For 17 crystals that contain sodium, the band gaps were calculated with GPAW 26.7.0 at the RPBE level and are given in the table. The calculations used crystal structures relaxed with PBE. The column of mean atomic mass is derived from the formula of each crystal rather than calculated.

```
crystal,mean atomic mass (u),band gap (eV)
NaAgO (half-Heusler),49,0.000
NaLaHf2Te6 (Amm2),128,0.000
Na2AuP (Cmcm),68,0.417
NaLaHf2S6 (Amm2),71,0.950
NaLiAg8Cl10 (P-1),62,1.550
Na2TaNbO6 (Fm-3m),42,1.953
Na2TaNbO6 (P4/m),42,1.972
Na2Hf2O5 (P4/mmm),54,2.143
KNaLa2Ti4O12 (Imm2),36,2.173
NaLaTi2O6 (Amm2),35,2.180
NaLaSeO (R3m),64,2.261
NaLi5MnCl8 (Immm),26,2.477
Na2Li4MnCl8 (I4/mmm),27,2.547
Na4Li2MnCl8 (I4/mmm),30,2.623
Na6MnCl8 (Fm-3m),32,2.715
NaLiTaNbO6 (R3),40,3.228
NaC (I4_1/acd),18,3.557
```

Separating the 3 crystals that contain hafnium from the others gives mean band gaps of 1.031 eV and 2.118 eV, respectively. There is a tendency for the band gap to be smaller in crystals whose mean atomic mass is higher. One exception is NaLaSeO. Its mean atomic mass is higher than that of Na2TaNbO6 (Fm-3m) (64 u against 42 u), but its band gap, 2.261 eV, is larger than that of Na2TaNbO6 (Fm-3m), 1.953 eV. NaLiTaNbO6 and NaLi5MnCl8 form another exception. Although NaLiTaNbO6 has a higher mean atomic mass than NaLi5MnCl8 (40 u and 26 u), the band gap of NaLiTaNbO6 (3.228 eV) is larger than that of NaLi5MnCl8 (2.477 eV).

The band gaps obtained with RPBE are generally smaller than those from measurements.